## Crystals that contain niobium compared by minimum optical phonon frequency, elastic constant C33, Debye temperature and elastic constant C13

Each row of the table belongs to one of 18 crystals that contain niobium and shows its minimum optical phonon frequency, elastic constant C33, Debye temperature and elastic constant C13, as VASP 6.6.1 calculates them with PBEsol.

| crystal | min. optical phonon at Γ (cm⁻¹) | C33 (GPa) | elastic Debye temperature (K) | C13 (GPa) |
|---|---|---|---|---|
| Ta4NbC5 (P-6m2) | 45.6 | 764.20 | 484.6 | 152.9 |
| NbAs (NiAs type) | 190.5 | 350.96 | 448.9 | 146.4 |
| Nb2AlN (R-3m) | 102.2 | 326.08 | 303.6 | 166.9 |
| ScNbC2 (R-3m) | 209.1 | 435.53 | 792.4 | 132.5 |
| Ta5NbN6 (P-62m) | 149.4 | 713.78 | 562.9 | 176.5 |
| NbRu (P4/mmm) | 138.0 | 351.66 | 328.0 | 208.3 |
| Nb2Mo (P-3m1) | 176.2 | 234.69 | 325.2 | 192.2 |
| Ta4NbP5 (P-6m2) | 84.5 | 436.39 | 467.6 | 169.0 |
| TaNbTe8 (P422) | 49.3 | 85.83 | 182.5 | 12.9 |
| Nb2Ge (CdI2 type) | 151.9 | 255.94 | 291.3 | 140.3 |
| Nb2SiS (P6_3/mmc) | 90.8 | 255.96 | 441.9 | 168.9 |
| TaNbAg2O6 (R-3) | -91.4 | 266.97 | 424.8 | 156.9 |
| NbAlNiRu (P4mm) | 144.8 | 251.82 | 391.3 | 186.7 |
| NbAsO5 (P4/nmm) | -70.9 | 125.63 | 485.3 | 62.2 |
| NbAlWC (P-6m2) | 67.5 | 340.33 | 509.2 | 154.0 |
| NbAlIr2 (P4/mmm) | 106.3 | 403.51 | 422.1 | 197.7 |
| NbAu3 (P4/mmm) | 67.0 | 233.85 | 222.9 | 167.0 |
| NbSi2 (P6_422) | 141.9 | 469.44 | 689.4 | 82.8 |

The minimum optical phonon frequency does not follow the elastic constant C33 in any clear way here. With 435.53 GPa and 436.39 GPa, ScNbC2 and Ta4NbP5 almost match in elastic constant C33, yet they reach a minimum optical phonon frequency of 209.1 cm⁻¹ and 84.5 cm⁻¹. We write imaginary phonon frequencies as negative values in the table. When one appears, the structure is not stable in the form shown.